### Point defects in crystals that contain titanium and their density of states near the Fermi level, change in volume per atom and distance to the site's neighbours

Below are 12 point defects in crystals that contain titanium. The columns give their density of states near the Fermi level, change in volume per atom and distance to the site's neighbours. These values come from PBE calculations in CP2K.

```
crystal      crystal structure                                          defect  DOS within 0.4 eV of the Fermi level (states/eV per atom)  change in volume (%)  mean distance to neighbours (Å)
Ti4AlSi3                I4/mmm                                          25% Ta                                                      0.578                  1.93                           2.7827
Ti2PBr                   P-6m2  25% Se, +2% biaxial strain in the (0001) plane                                                      0.875                 −2.43                           2.6967
Ti2PtIrSi4                  Pm                                        12.5% Sc                                                      0.483                  1.05                           2.6912
ZrTi2NbSi4                  Pm                                        12.5% Ge                                                      0.454                  1.08                           2.6735
TiNiPt2Si4                  Pm                                          25% Al                                                      0.459                  1.34                           2.5947
Ti3NbC4                   R-3m                                           25% P                                                      0.339                 12.31                           2.5714
ZrTiN2                    R-3m                                        14.3% Pb                                                      0.366                  3.41                           2.4569
TiMo3N4                  P-3m1                                         6.25% S                                                      0.422                  2.83                           2.3083
Ti3Mo3Si2C4               P3m1                                        11.1% Hf                                                      0.478                  1.14                           2.2229
TiTaNb4N6                 P3m1                                         16.7% C                                                      0.368                  1.17                           2.2040
Hf3Ti2N5                  Immm                                           20% C                                                      0.341                  1.34                           2.1854
Ti3InC                   Pm-3m                                        4.17% Ta                                                      0.756                  0.26                           2.1633
```

Crystals with a larger change in volume per atom mostly have a lower density of states near the Fermi level. This is a tendency, not a strict rule. Compare Ti4AlSi3 with 25% Ta with ZrTi2NbSi4 with 12.5% Ge. The change in volume per atom is larger for Ti4AlSi3 with 25% Ta, at 1.93 % against 1.08 %. The density of states near the Fermi level of Ti4AlSi3 with 25% Ta, 0.578 states/eV per atom, is nevertheless higher than that of ZrTi2NbSi4 with 12.5% Ge, 0.454 states/eV per atom. The largest change in volume per atom belongs to Ti3NbC4 with 25% P, with 12.31 %. The smallest belongs to Ti2PBr with 25% Se, with −2.43 %.